Volume per atom, density and formation energy for a set of crystals that contain phosphorus

For 11 crystals that contain phosphorus, we calculated volume per atom, density and formation energy with MACE-MPA-0, using MACE. The results are given in the following table. Unlike the other columns, the mean atomic mass is taken from the formula and not from the calculations.

| crystal | structure | volume per atom (Å³) | density (g/cm³) | mean atomic mass (u) | formation energy (eV/atom) |
|---|---|---|---|---|---|
| Ta3NbAs6P2 | Cm | 17.683 | 8.98 | 96 | -0.51 |
| YRu2P2 | I4/mmm | 15.920 | 7.36 | 71 | -1.04 |
| Al3InSb2P2 | Pm | 25.959 | 4.01 | 63 | -0.28 |
| ScCo6AsP3 | P-6m2 | 11.858 | 7.21 | 51 | -0.68 |
| NbVP2 | Imm2 | 14.477 | 5.90 | 51 | -0.88 |
| Al2GaAs2P | Imm2 | 22.531 | 3.74 | 51 | -0.48 |
| AlGa7P8 | P3m1 | 20.978 | 3.77 | 48 | -0.45 |
| YAlGa2P4 | Pm | 23.095 | 3.41 | 47 | -0.55 |
| LuPO4 | P6_422 | 13.757 | 5.43 | 45 | -3.17 |
| AlGa3P2N2 | Cmm2 | 15.715 | 4.31 | 41 | -0.39 |
| BPS2O2 | C2 | 15.528 | 2.46 | 23 | -1.20 |

The formation energy and the volume per atom tend to rise together: a higher formation energy usually comes with a larger volume per atom. Against this trend, AlGa3P2N2 has a higher formation energy than YAlGa2P4 (-0.39 eV/atom versus -0.55 eV/atom), and still the volume per atom of AlGa3P2N2 is smaller: 15.715 Å³ against 23.095 Å³. The same kind of deviation is seen between ScCo6AsP3 and BPS2O2. The formation energy of ScCo6AsP3 is higher than that of BPS2O2 (-0.68 eV/atom and -1.20 eV/atom), and yet the volume per atom of ScCo6AsP3 is smaller, at 11.858 Å³ against 15.528 Å³.